Band gap and ionisation energy of films that contain oxygen

I ran PBE calculations in CP2K for 17 films that contain oxygen, and the table collects the resulting band gap and ionisation energy. Before these calculations, the structures had been relaxed with a different method, PBEsol.

| crystal | crystal structure | film | band gap (eV) | ionisation energy (eV) |
|---|---|---|---|---|
| GaInO3(0001) | R-3 | 18.8 Å | 1.7 | 6.28 |
| MgTi2O5(001) | Cmcm | 15.0 Å | 2.2 | 6.12 |
| Mg3ZnO4(010) | C2/m | 4.5 Å | 0.6 | 4.28 |
| MgZnO2(010) | C2/m | 6.0 Å | 1.0 | 4.95 |
| TiO2(001) | C2/m | 18.8 Å | 2.5 | 6.97 |
| RbNaLi2O2(100) | Pmn2_1 | 3.4 Å | 1.6 | 2.83 |
| BaSr4O5(010) | Immm | 7.8 Å | 2.2 | 3.28 |
| BiVO4(001) | I4_1/a | 8.7 Å | 1.9 | 7.15 |
| Ge2N2O(010) | Cc | 8.1 Å | 1.8 | 6.61 |
| AlHO2(010) | Pnma | 4.3 Å | 3.9 | 8.56 |
| YNbO4(010) | C2/c | 16.4 Å | 3.3 | 7.05 |
| GeO2(0001) | P3_221 | 11.4 Å | 3.6 | 8.33 |
| AlGaO3(11-20) | R3c | 9.8 Å | 2.3 | 7.07 |
| ZnCdO2(11-20) | R3m | 8.4 Å | 0.8 | 5.66 |
| La2SeO2(11-20) | P-3m1 | 6.1 Å | 1.9 | 3.83 |
| CaV2O6(110) | C2/m | 10.3 Å | 2.6 | 7.37 |
| MgTiO3(0001) | R-3 | 18.5 Å | 3.6 | 5.90 |

At the top end of the band gap column sits AlHO2(010) with 3.9 eV. At the bottom end sits Mg3ZnO4(010) with 0.6 eV. In most cases, a crystal whose ionisation energy is higher also has a band gap that is larger.

The trend does not hold everywhere. BiVO4(001) has a higher ionisation energy than MgTiO3(0001) (7.15 eV vs. 5.90 eV), and still its band gap (1.9 eV) is smaller than that of MgTiO3(0001) (3.6 eV). BiVO4(001) and YNbO4(010) have nearly the same ionisation energy (7.15 eV and 7.05 eV), but their band gaps differ clearly, at 1.9 eV and 3.3 eV. The 3 crystals that contain zinc have a mean band gap of 0.8 eV, while the rest average 2.5 eV.